**Point defects in crystals that contain silver: density of states near the Fermi level and outward shift of the neighbours**

The table below lists the density of states near the Fermi level and outward shift of the neighbours of 16 point defects in crystals that contain silver, all calculated with PBEsol in the unnamed plane-wave code.

| crystal | crystal structure | defect | DOS within 0.4 eV of the Fermi level (states/eV per atom) | mean outward shift of neighbours (Å) |
|---|---|---|---|---|
| CsAgF3 | I4/mcm | Cs vacancy, cell of 29 atoms | 0.2 | 0.04 |
| Rb2AgPdF6 | I4/mmm | F vacancy, cell of 29 atoms | 0.2 | -0.20 |
| Ag2Te | P2_1/c | Ag vacancy (10-fold site), cell of 23 atoms | 0.3 | -0.05 |
| Cu2AgSn | Cmcm | Sn vacancy, cell of 31 atoms | 0.3 | -0.09 |
| AgAu3 | C2/m | Ag vacancy, cell of 35 atoms | 0.3 | -0.04 |
| Ga2Ag9Sn | P-3m1 | Sn-on-Ga antisite, cell of 36 atoms | 0.3 | 0.05 |
| Al2CuAg | Pmmm | Ag vacancy, cell of 31 atoms | 0.3 | -0.06 |
| In2Ag9Sn | Cmmm | In vacancy, cell of 23 atoms | 0.3 | -0.05 |
| In5Ag2 | C2/m | In vacancy (site 3 of 3), cell of 27 atoms | 0.4 | -0.15 |
| Ca2AgAuSb4 | P-4m2 | Ca-on-Sb antisite (site 1 of 3), cell of 32 atoms | 0.5 | -0.26 |
| ZnAgPt2 | P4/mmm | Pt vacancy, cell of 31 atoms | 0.5 | -0.04 |
| TiAl2Ag | P4/mmm | Al vacancy, cell of 31 atoms | 0.5 | -0.02 |
| Al7AgPt5Ru2 | R3m | Ru vacancy (site 1 of 2), cell of 44 atoms | 0.6 | -0.03 |
| TiTaAl3Ag3 | Pmm2 | Ta-on-Ag antisite (next to 4 Ag, 6 Al, 2 Ta and 2 Ti), cell of 32 atoms | 0.7 | 0.00 |
| YMgAg | P-62m | Ag-on-Y antisite, cell of 27 atoms | 0.8 | -0.10 |
| Zr3Ag | Cu3Au type | Zr vacancy (site 2 of 2), cell of 31 atoms | 1.3 | -0.07 |

The outward shift of the neighbours and the density of states near the Fermi level appear to be unrelated for the crystals considered here. Among the crystals listed, the Sn-on-Ga antisite in Ga2Ag9Sn has the largest outward shift of the neighbours, at 0.05 Å, while the Ca-on-Sb antisite in Ca2AgAuSb4 has the smallest, at -0.26 Å.